The following table covers 15 crystals of space group P-3m1 that contain oxygen and gives their effective hole mass, minimum direct gap and effective electron mass as calculated with PBE in SIESTA 5.4.2.

| crystal | hole mass (mₑ) | minimum direct gap (eV) | electron mass (mₑ) |
|---|---|---|---|
| LaYAl2O6 | 1.721 | 3.617 | 0.40 |
| Li2Mg2Pb2O5 | 0.812 | 0.740 | 0.50 |
| ZrAl2PbO6 | 1.486 | 1.288 | 1.46 |
| SiGeO4 | 1.880 | 3.421 | 0.49 |
| SnSiO4 | 2.180 | 1.416 | 0.41 |
| NaLiNb2O4 | 0.673 | 1.597 | 1.21 |
| HfAl2PbO6 | 1.490 | 1.714 | 1.10 |
| HfSiO4 | 1.387 | 4.152 | 1.06 |
| Zr2GeO6 | 1.018 | 2.183 | 1.07 |
| LaScAl2O6 | 1.676 | 3.828 | 0.41 |
| Ba2Li2Mg2O5 | 1.059 | 2.036 | 0.69 |
| Sc2GaInO6 | 0.643 | 1.922 | 0.28 |
| YScAl2O6 | 1.181 | 4.123 | 0.43 |
| Sr2Li2Mg2O5 | 0.982 | 3.599 | 0.80 |
| Ca2Li2Mg2O5 | 0.985 | 4.319 | 0.94 |

Ca2Li2Mg2O5 tops the table in minimum direct gap with 4.319 eV. Li2Mg2Pb2O5 sits at the bottom with 0.740 eV. We see no clear trend linking the effective electron mass to the minimum direct gap in these data. For the 3 crystals that contain lead, the minimum direct gap averages 1.247 eV. The rest average 3.018 eV.